Volume per atom, maximum atomic spin moment and formation energy across a set of crystals of space group Pnma that contain gold

For 10 crystals of space group Pnma that contain gold, the table gives the volume per atom, maximum atomic spin moment and formation energy obtained from PBE+U calculations in VASP. The mean atomic mass is not a calculated result but follows from the formula.

\begin{tabular}{lrrrr}
\hline
crystal & volume per atom (Å³) & max. spin moment of an atom (μB) & mean atomic mass (u) & formation energy (eV/atom) \\
\hline
GdIn4AgAu & 23.7 & 6.96 & 131.62 & -0.300 \\
EuCdAu & 26.3 & 6.75 & 153.78 & -0.619 \\
GdAlAu2 & 20.5 & 6.94 & 144.54 & -0.730 \\
GdAlAu & 21.5 & 6.95 & 127.07 & -0.765 \\
SrEuAu2 & 29.6 & 6.75 & 158.38 & -0.787 \\
GdAuAs & 21.7 & 6.95 & 143.05 & -0.831 \\
Gd2AuAsP2 & 21.7 & 6.89 & 108.06 & -0.964 \\
CrAgAuO4 & 17.0 & 0.00 & 60.12 & -0.996 \\
MnFeAuO4 & 12.0 & 4.26 & 53.11 & -1.137 \\
CrAuSiO4 & 11.9 & 2.95 & 48.72 & -1.949 \\
\hline
\end{tabular}

The maximum atomic spin moment ranges from 0.00 μB for CrAgAuO4 to 6.96 μB for GdIn4AgAu. Crystals with a larger maximum atomic spin moment mostly have a higher formation energy as well. Compare GdAuAs and EuCdAu. Although the maximum atomic spin moment of GdAuAs is larger (6.95 μB against 6.75 μB), its formation energy (-0.831 eV/atom) is lower than the -0.619 eV/atom of EuCdAu. Averaged over the 3 crystals that contain oxygen, the maximum atomic spin moment comes to 2.40 μB. For the others the mean is 6.88 μB. GdIn4AgAu and Gd2AuAsP2 have nearly the same maximum atomic spin moment (6.96 μB and 6.89 μB) but clearly different formation energies: -0.300 eV/atom and -0.964 eV/atom.